## Elastic constant C13, longitudinal speed of sound and transverse speed of sound of crystals of four elements

The table below lists the elastic constant C13, longitudinal speed of sound and transverse speed of sound of 12 crystals of four elements, which I calculated with PET-OMAD-S in UPET 0.3.1.

| crystal | structure | C13 (GPa) | longitudinal speed of sound (km/s) | transverse speed of sound (km/s) |
|---|---|---|---|---|
| TaNbSi2C4 | P3m1 | 139.17 | 6.8 | 3.34 |
| ZrTiVN3 | I4mm | 109.89 | 8.2 | 4.60 |
| BaCaPd4Sb4 | I4/mmm | 51.55 | 3.7 | 1.80 |
| Mg2AlCuSe4 | I-42m | 47.70 | 4.5 | 2.20 |
| AlIn4BAs6 | P3m1 | 37.50 | 4.2 | 2.15 |
| Zn3CdTeS3 | P3m1 | 37.06 | 4.4 | 2.23 |
| ZnHg7Te5Se3 | R3m | 31.03 | 2.8 | 1.29 |
| GeSnTeS | R3m | 29.50 | 3.5 | 2.02 |
| PtSn3SeS7 | R3m | 22.22 | 3.6 | 2.12 |
| Na2Li4HgPb | P4/mmm | 15.42 | 2.6 | 1.42 |
| LiCSN | R3m | 8.38 | 4.4 | 2.36 |
| SnPb3Te3Se | P4/mmm | 1.30 | 2.9 | 1.59 |

Crystals with a higher longitudinal speed of sound mostly had a higher elastic constant C13 as well. This did not hold for LiCSN compared with ZnHg7Te5Se3. With a higher longitudinal speed of sound of 4.4 km/s against 2.8 km/s, LiCSN still had a lower elastic constant C13, 8.38 GPa against 31.03 GPa. The lowest elastic constant C13 belonged to SnPb3Te3Se (1.30 GPa) and the highest elastic constant C13 to TaNbSi2C4 (139.17 GPa).